## Calculated band gaps for crystals of space group P-4m2

The following table covers 7 crystals of space group P-4m2 and gives their band gaps as calculated with WC in ABINIT. A prior PBEsol relaxation fixes the structures used here. The calculations do not produce the mean atomic mass. The formula determines it.

| crystal | band gap (eV) | mean atomic mass (u) |
|---|---|---|
| AlBN2 | 2.98 | 16.5 |
| AlBP2 | 0.52 | 24.9 |
| ScNbO4 | 1.86 | 33.6 |
| GaAlP2 | 1.45 | 39.7 |
| NbVO4 | 0.00 | 34.6 |
| InAlSb2 | 0.44 | 96.3 |
| GeSn2Pb4C | 0.00 | 143.9 |

A higher mean atomic mass usually goes with a smaller band gap in this set. The trend fails for InAlSb2 against NbVO4: InAlSb2 leads in mean atomic mass (96.3 u against 34.6 u), but its band gap is larger (0.44 eV against 0.00 eV).